**Crystals with the bcc structure: volume per atom and elastic constant C12**

This entry recorded the volume per atom and elastic constant C12 of 9 crystals with the bcc structure. All values were calculated at the SevenNet-0 level with SevenNet.

\begin{tabular}{lrr}
\hline
crystal & volume per atom (Å³) & C12 (GPa) \\
\hline
Ba & 59.5 & 17 \\
Ca & 41.6 & 19 \\
Bi & 31.8 & 52 \\
Sc & 24.8 & 43 \\
Mg & 22.8 & 33 \\
Li & 20.1 & 16 \\
Nb & 18.3 & 157 \\
Au & 18.3 & 132 \\
Mn & 11.0 & 219 \\
\hline
\end{tabular}

Ba showed the largest volume per atom in the table (59.5 Å³), while the smallest volume per atom, 11.0 Å³, was found for Mn. Crystals with a larger volume per atom tended to have a lower elastic constant C12. Not every crystal followed this tendency. Bi, with a volume per atom of 31.8 Å³, had a larger volume per atom than Li (20.1 Å³), yet its elastic constant C12 of 52 GPa was higher than the 16 GPa of Li.